**Crystals that contain hafnium: maximum zone-centre phonon frequency without LO shift and minimum optical phonon frequency**

For 7 crystals that contain hafnium, I calculated the maximum zone-centre phonon frequency without LO shift and minimum optical phonon frequency with PET-OMat-S, using UPET 0.3.1. The values are collected below. The mean atomic mass follows from the formula alone and was not calculated.

```
crystal             max. phonon at Γ, no LO shift (cm⁻¹)  min. optical phonon at Γ (cm⁻¹)  mean atomic mass (u)
HfTaNbC3 (Imm2)                                   631.35                            130.8                 81.40
HfMoS4 (Cmmm)                                     412.53                             50.0                 67.11
Sr2HfCrO6 (P4/mmm)                                754.78                           −124.0                 50.17
HfTiO4 (C2/m)                                     768.67                           −127.9                 48.39
HfTiS4 (P-4m2)                                    382.58                           −106.9                 59.10
HfVIr2O8 (C222)                                   766.51                           −190.6                 61.82
HfSi4GeN8 (Pm)                                   1045.58                             64.9                 33.97
```

There is a general tendency for the maximum zone-centre phonon frequency without LO shift to be lower in crystals whose mean atomic mass is higher, with some departures. An exception is HfTaNbC3: its mean atomic mass (81.40 u) is higher than that of HfTiS4 (59.10 u), yet its maximum zone-centre phonon frequency without LO shift (631.35 cm⁻¹) is higher than that of HfTiS4 (382.58 cm⁻¹). The maximum zone-centre phonon frequency without LO shift ranges from 382.58 cm⁻¹ for HfTiS4 to 1045.58 cm⁻¹ for HfSi4GeN8. The negative frequencies in this table are imaginary frequencies written in the usual way, and they show that the structure is unstable in this particular form.